## Computed values of density, effective electron mass and band gap for crystals with the half-Heusler structure

Calculations with rSCAN in VASP were carried out for 8 crystals with the half-Heusler structure, and the resulting density, effective electron mass and band gap are tabulated below.

| crystal | density (g/cm³) | electron mass (mₑ) | band gap (eV) |
|---|---|---|---|
| VIrSi | 9.654 | 0.38 | 0.46 |
| HfNiSi | 9.322 | 0.64 | 0.81 |
| TiRuTe | 8.083 | 0.64 | 1.00 |
| TaFeSb | 11.524 | 0.35 | 1.07 |
| TaFeBi | 13.449 | 0.38 | 1.17 |
| HfPtGe | 12.876 | 0.99 | 1.29 |
| HfPtSi | 11.975 | 1.05 | 1.45 |
| HfNF | 10.515 | 1.16 | 4.41 |

Of the crystals listed, HfNF has the largest band gap (4.41 eV), while VIrSi has the smallest band gap (0.46 eV). On the whole, a larger band gap is accompanied by a larger effective electron mass, though some exceptions occur.

An exception to this is found in TaFeSb and HfNiSi. The band gap of TaFeSb is larger (1.07 eV against 0.81 eV), yet its effective electron mass is smaller, at 0.35 mₑ compared with 0.64 mₑ. The 4 crystals that contain hafnium have a mean band gap of 1.99 eV, whereas the mean for the others is 0.93 eV.